Density and volume per atom for crystals of two elements: calculated values

Below, the density and volume per atom are listed for 6 crystals of two elements. These values were obtained from calculations with r2SCAN in VASP. The mean atomic mass is not a result of the calculations but follows directly from the formula.

```
crystal,structure,density (g/cm³),mean atomic mass (u),volume per atom (Å³)
CsBr,CsCl type,4.36,106,40.57
BaCu,rock salt,4.61,100,36.21
La3Tl,Cu3Au type,7.90,155,32.64
LiCl,zinc blende,1.74,21,20.26
WS2,P6_3/mmc,7.23,83,18.99
LaC2,I4/mmm,5.28,54,17.08
```

Of all crystals listed, CsBr has the largest volume per atom, at 40.57 Å³, and LaC2 the smallest, at 17.08 Å³. A tendency can be seen for the volume per atom to be larger where the mean atomic mass is higher. An exception is seen with La3Tl and CsBr: La3Tl has the higher mean atomic mass (155 u against 106 u), yet its volume per atom (32.64 Å³) is smaller than that of CsBr (40.57 Å³).